Birefringence, volume per atom and maximum zone-centre phonon frequency without LO shift, crystals of space group P3_121

Calculated with PBEsol in VASP 6.6.1: birefringence, volume per atom and maximum zone-centre phonon frequency without LO shift for 10 crystals of space group P3_121.

```
crystal,"birefringence, extraordinary less ordinary index",volume per atom (Å³),"max. phonon at Γ, no LO shift (cm⁻¹)"
ZrO2,0.02,25.13,922
MgF2,0.00,21.79,633
TiO2,0.04,19.70,975
InPO4,0.02,14.04,1105
AlPO4,0.01,13.20,1199
CdF2,0.01,13.01,399
GaPO4,0.02,12.96,1152
BPO4,0.02,9.69,1260
B2O3,-0.02,9.12,1452
CO2,0.05,7.17,1178
```

Birefringence is highest for CO2 (0.05) and lowest for B2O3 (-0.02). Here volume per atom says little about birefringence.